Computed minimum direct gap, ionisation energy and electron affinity for films that contain magnesium

We report here the minimum direct gap, ionisation energy and electron affinity of 6 films that contain magnesium, each calculated with HSE06@PBE in GPAW. Each structure had been relaxed with PBE before the present calculations.

| crystal | crystal structure | film | minimum direct gap (eV) | ionisation energy (eV) | electron affinity (eV) |
|---|---|---|---|---|---|
| CaMgF4(010) | Cmmm | 10.7 Å | 7.9 | 9.83 | 2.0 |
| MgGeO3(0001) | R-3 | 9.3 Å | 5.4 | 7.16 | 1.8 |
| MgZnO2(11-20) | R3m | 9.8 Å | 3.6 | 7.01 | 3.5 |
| Mg2SeS(11-20) | R3m | 6.2 Å | 3.7 | 6.61 | 3.0 |
| MgZnSe2(11-20) | R3m | 6.2 Å | 3.2 | 6.51 | 3.4 |
| Mg2ZnSi3N6(010) | Cm | 4.6 Å | 2.4 | 5.96 | 3.6 |

Among the crystals listed, the largest electron affinity is found for Mg2ZnSi3N6(010), at 3.6 eV, while MgGeO3(0001) has the smallest, at 1.8 eV. A larger minimum direct gap mostly goes together with a smaller electron affinity.

Exceptions do occur. CaMgF4(010) has a larger minimum direct gap than MgGeO3(0001) (7.9 eV against 5.4 eV), yet its electron affinity is larger (2.0 eV against 1.8 eV). For the 3 entries that contain zinc, the mean electron affinity is 3.5 eV, against 2.3 eV for the others.